# Ionisation energy and band gap computed for films with (101) faces that contain oxygen

Using VASP at the PBEsol level, we obtain the ionisation energy and band gap for 12 films with (101) faces that contain oxygen. The table below summarizes them.

| crystal | crystal structure | film | ionisation energy (eV) | band gap (eV) |
|---|---|---|---|---|
| SiO2(101) | rutile | 4.5 Å | 7.6 | 5.23 |
| HfO2(101) | P4_2/nmc | 11.7 Å | 6.8 | 4.18 |
| NaReO4(101) | I4_1/a | 9.8 Å | 7.1 | 3.71 |
| HfGeO4(101) | I4_1/a | 4.4 Å | 7.1 | 3.54 |
| Sc2BiBrO4(101) | P4/mmm | 3.6 Å | 5.8 | 2.39 |
| TeO2(101) | P4_32_12 | 8.1 Å | 6.0 | 2.29 |
| Li4WO4(101) | I4/m | 5.8 Å | 3.6 | 1.37 |
| LaBiTeO2(101) | – | 8 Å, La at the surface | 2.4 | 1.20 |
| LaZnPO(101) | P4/nmm | 10.9 Å | 2.9 | 0.96 |
| BiSbTeO2(101) | – | 8 Å, Sb at the surface | 4.8 | 0.95 |
| Ti2SeO3(101) | – | 10 Å, Se at the surface | 6.4 | 0.87 |
| Pt3S2O(101) | – | 9 Å, O at the surface | 5.3 | 0.27 |

A higher ionisation energy tends to go with a larger band gap in this table. Ti2SeO3(101) and Li4WO4(101) depart from the trend. With an ionisation energy of 6.4 eV, Ti2SeO3(101) exceeds Li4WO4(101) (3.6 eV), yet the band gap of Ti2SeO3(101), 0.87 eV, is smaller than that of Li4WO4(101), 1.37 eV. Pt3S2O(101) and LaBiTeO2(101) form a further exception. Pt3S2O(101) has the higher ionisation energy (5.3 eV against 2.4 eV), but its band gap of 0.27 eV is smaller than the 1.20 eV of LaBiTeO2(101).